This table collects calculated substitution energy, gap between filled and empty levels, distance to the site's neighbours and change in volume per atom for 7 point defects in crystals that contain sulfur, obtained with HSE06+D3(BJ) in the unnamed code.

| crystal | crystal structure | defect | substitution energy (eV) | gap between filled and empty levels (eV) | mean distance to neighbours (Å) | change in volume (%) |
|---|---|---|---|---|---|---|
| NbS3 | P-1 | Zr-doped, cell of 32 atoms | -1.242 | 0.0 | 2.57 | -0.674 |
| Hf2PtS6 | P-3m1 | As-doped, cell of 36 atoms | 3.269 | 0.0 | 2.64 | -0.665 |
| TiS2 | CdI2 type | Sb-doped, cell of 27 atoms | 2.707 | 0.0 | 2.79 | -0.384 |
| SnS2 | P6_3mc | Cd-doped, cell of 54 atoms | 2.767 | 0.4 | 2.59 | -0.187 |
| Zn2In2S5 | R3m | Cd-doped, cell of 36 atoms | 0.431 | 1.2 | 2.49 | 1.062 |
| GeS2 | P4_2/nmc | Sn-doped, cell of 24 atoms | 0.034 | 2.3 | 2.38 | 2.165 |
| HfS3 | P2_1/m | Bi-doped, cell of 32 atoms | 4.655 | 0.5 | 2.89 | 2.599 |

The highest substitution energy in the table belongs to Bi-doped HfS3, at 4.655 eV, and the lowest to Zr-doped NbS3, at -1.242 eV. Most crystals with a larger distance to the site's neighbours also show a higher substitution energy. Compared with Cd-doped Zn2In2S5, Zr-doped NbS3 goes against the tendency. Its distance to the site's neighbours is larger (2.57 Å against 2.49 Å), but its substitution energy is lower (-1.242 eV against 0.431 eV). Zr-doped NbS3 and Cd-doped SnS2 have nearly the same distance to the site's neighbours (2.57 Å and 2.59 Å) but clearly different substitution energies (-1.242 eV and 2.767 eV).